### Calculated maximum gap near the Fermi level and maximum atomic spin moment of point defects in crystals that contain oxygen

Listed here are 9 point defects in crystals that contain oxygen together with their maximum gap near the Fermi level and maximum atomic spin moment, as calculated in the unnamed code at the HSE06 level. Before these calculations, the structures had been relaxed using r2SCAN.

```
crystal	crystal structure	defect	max. gap near the Fermi level (eV)	max. spin moment of an atom (μB)
Cs3NbO8	I-42m	Cs vacancy (12-fold site), cell of 47 atoms	4.1	0.1
GaBO3	R-3c	Be-doped, cell of 40 atoms	5.2	0.2
Si3GeO8	C2	Al-doped, cell of 48 atoms	5.9	0.2
Mg6NiO8	Fm-3m	Mg vacancy, cell of 29 atoms	1.8	0.4
TaInO4	P2/c	6.25% P	1.7	0.4
CaAl2O4	P2_1/m	Sc-doped, cell of 28 atoms	4.9	0.6
V2O5	C2/c	Mo-doped, cell of 42 atoms	1.6	0.7
ThHf2O6	P-31m	5.56% N	2.8	0.7
CaFeSeO	Pnma	Ca vacancy, cell of 31 atoms	0.7	3.8
```

The largest maximum gap near the Fermi level here belongs to Al-doped Si3GeO8 (5.9 eV), and the smallest to the Ca vacancy in CaFeSeO (0.7 eV). Where the maximum gap near the Fermi level is larger, the maximum atomic spin moment is usually smaller, although the relation is not strict. The tendency does not hold for ThHf2O6 with 5.56% N and TaInO4 with 6.25% P. Although ThHf2O6 with 5.56% N has a larger maximum gap near the Fermi level (2.8 eV, against 1.7 eV for TaInO4 with 6.25% P), its maximum atomic spin moment of 0.7 μB is larger than the 0.4 μB of TaInO4 with 6.25% P.